# Calculated transverse speed of sound, Poisson's ratio, density and minimum optical phonon frequency for crystals that contain niobium

We ran SevenNet-0 calculations in SevenNet for 10 crystals that contain niobium. The table shows the resulting transverse speed of sound, Poisson's ratio, density and minimum optical phonon frequency.

```
crystal    structure  transverse speed of sound (km/s)  Poisson's ratio  density (g/cm³)  min. optical phonon at Γ (cm⁻¹)
K2TaNbO6      P4/mmm                              4.36             0.25              5.6                           -169.2
SrCaNb2O6     P4/mmm                              3.51             0.34              5.0                            -79.0
TaNbRuO6        C2/m                              2.88             0.37              7.4                             11.8
TaNbW2       Heusler                              1.38             0.44             15.6                             25.3
NbIr6Mo        P-6m2                              2.00             0.39             18.6                             60.5
Ta4NbC5         R-3m                              3.16             0.32             12.9                             69.6
NbW3            P2/m                              1.59             0.43             16.1                             71.1
Ca2TiNbO6       Pmm2                              3.32             0.34              4.1                             78.7
Lu2NbVO8         I-4                              2.21             0.39              7.2                             94.8
Nb2SiS          Imm2                              2.75             0.32              6.2                            107.0
```

On the whole, the transverse speed of sound is lower in crystals whose density is higher. An example against the trend: K2TaNbO6 has a density of 5.6 g/cm³, Ca2TiNbO6 one of 4.1 g/cm³. The transverse speed of sound of K2TaNbO6 is 4.36 km/s, which is higher than 3.32 km/s for Ca2TiNbO6. NbIr6Mo has the highest density here (18.6 g/cm³). Ca2TiNbO6 has the lowest (4.1 g/cm³). 5 crystals in the table contain oxygen. Their mean density is 5.9 g/cm³, compared with 13.9 g/cm³ for the remaining ones. Negative values in the phonon table stand for imaginary frequencies. An imaginary frequency means the structure is not stable in this form.